### Results for crystals of three elements: effective hole mass and minimum direct gap

My calculations with r2SCAN in the unnamed code gave the effective hole mass and minimum direct gap of the 13 crystals of three elements shown in the table. Before these calculations, I had relaxed the crystal structures with r2SCAN+rVV10. The column with the mean atomic mass only depends on the formula, so it is not a calculated result.

```
crystal   structure  mean atomic mass (u)  hole mass (mₑ)  minimum direct gap (eV)
W4Te5S3          Cm                122.46             1.5                    1.155
GeBi2Se4        R3m                115.21             0.4                    0.400
ZnPbSe2       P-6m2                107.63             1.1                    0.575
W3MoSe8       P-6m2                106.60             0.9                    1.319
Mo4Te5S3         Cm                 93.17             2.2                    1.079
HfPtS4         C2/m                 83.64             1.0                    1.086
W3MoO8        P-6m2                 64.62             0.5                    1.371
TiPtS4         C2/m                 61.86             0.8                    0.646
Ge3Sn5O8       Imm2                 58.71             1.7                    0.700
SnPS3            Pc                 49.17             0.7                    2.306
GePS3            Pc                 39.96             1.4                    2.434
ZnMoO4         C2/c                 37.55             1.4                    3.200
AlBN2          Pmm2                 16.45             1.8                    3.355
```

For these crystals, knowing the effective hole mass does not tell me much about the minimum direct gap. The effective hole mass ranges from 0.4 mₑ for GeBi2Se4 to 2.2 mₑ for Mo4Te5S3.